Crystals that contain nickel: maximum atomic spin moments

The workflow computed maximum atomic spin moments for 9 crystals that contain nickel. It used PBE as the method and Quantum ESPRESSO as the program. The results are collected in the following table. The calculations start from structures that had already been relaxed with PBEsol. Mean atomic masses are taken from the chemical formulas. They are not outputs of the calculations.

| crystal | structure | mean atomic mass (u) | max. spin moment of an atom (μB) |
|---|---|---|---|
| NiCu | R-3m | 61.12 | 0.178 |
| Ni3Pd | Cu3Au type | 70.62 | 0.740 |
| NiSO4 | Cmcm | 25.79 | 1.611 |
| CoNi2Cu | P3m1 | 59.97 | 1.734 |
| Co2Ni4PdPt | P2/m | 81.77 | 1.890 |
| CoNiPt2 | Cmmm | 126.95 | 1.920 |
| MnCoNi5Pd | Pmm2 | 64.22 | 3.043 |
| MnAl3Ni4 | Im-3m | 46.33 | 3.140 |
| MnFeCo2Ni2Pd2 | Pmmm | 69.86 | 3.209 |

The maximum atomic spin moment does not follow the mean atomic mass in any clear way here. The largest maximum atomic spin moment in the table is that of MnFeCo2Ni2Pd2, 3.209 μB. The smallest is that of NiCu, 0.178 μB. The mean maximum atomic spin moment is 3.131 μB for the 3 crystals that contain manganese and 1.345 μB for all others. For Ni3Pd the mean atomic mass is 70.62 u, and for MnFeCo2Ni2Pd2 it is 69.86 u. These are close. The maximum atomic spin moment is 0.740 μB and 3.209 μB, which is a clear difference.